We calculated the ionisation energy, band gap and electron affinity of 8 films with (010) faces with AM05, using SIESTA, and collected the results in the table below. Prior to these calculations, the structures were relaxed with PBE.

| crystal | crystal structure | film | ionisation energy (eV) | band gap (eV) | electron affinity (eV) |
|---|---|---|---|---|---|
| Al2GaAs2P(010) | Imm2 | 6.0 Å | 5.252 | 0.5 | 4.790 |
| AlGa4As5(010) | Cm | 6.1 Å | 4.983 | 0.4 | 4.614 |
| Ga2S3(010) | Cc | 9.8 Å | 5.935 | 1.9 | 4.070 |
| Ga3AlAs4(010) | Cm | 4.1 Å | 5.216 | 1.8 | 3.418 |
| Li2PdO2(010) | Immm | 3.8 Å | 3.779 | 1.1 | 2.661 |
| NaAlO2(010) | Pna2_1 | 10.6 Å | 5.519 | 3.1 | 2.437 |
| Ba2LaNbO6(010) | C2/m | 9.2 Å | 4.757 | 2.3 | 2.408 |
| HfO2(010) | P2_1/c | 10.4 Å | 3.445 | 2.3 | 1.174 |

The largest band gap in the table was found for NaAlO2(010), at 3.1 eV, and the smallest for AlGa4As5(010), at 0.4 eV. In general, a larger band gap went together with a smaller electron affinity, although not in every case. The tendency did not hold for Ga2S3(010) compared with Li2PdO2(010): with a larger band gap (1.9 eV against 1.1 eV), Ga2S3(010) had a larger electron affinity, 4.070 eV against 2.661 eV.